Here are the calculated density and volume per atom of 9 crystals of two elements. Method: PBE, run in VASP. Mean atomic masses come from the formulas, not from the calculations.

| crystal | structure | density (g/cm³) | mean atomic mass (u) | volume per atom (Å³) |
|---|---|---|---|---|
| HgS2 | C2/m | 5.24 | 88 | 27.94 |
| InAs | rock salt | 6.62 | 95 | 23.79 |
| Ir2C3 | R-3c | 12.50 | 84 | 11.17 |
| HgTe | NiAs type | 9.26 | 164 | 29.43 |
| Si2C3 | I4/mmm | 3.64 | 18 | 8.41 |
| Ga3Se | P-31m | 5.35 | 72 | 22.34 |
| BeSe2 | P3m1 | 4.73 | 56 | 19.55 |
| GaAs | P6/mmm | 6.25 | 72 | 19.21 |
| Zn4W | P4/mmm | 5.57 | 89 | 26.58 |

In density, Si2C3 sits at the bottom with 3.64 g/cm³. Ir2C3 sits at the top with 12.50 g/cm³. Crystals with a higher mean atomic mass mostly have a higher density as well. Compare HgS2 and GaAs. HgS2 has a higher mean atomic mass (88 u, against 72 u for GaAs), but a lower density (5.24 g/cm³, against 6.25 g/cm³). Although its atoms are heavier, HgS2 is less dense than GaAs. Its volume per atom is 27.94 Å³, against 19.21 Å³ for GaAs. Since density is mass per atom over volume per atom, this explains it.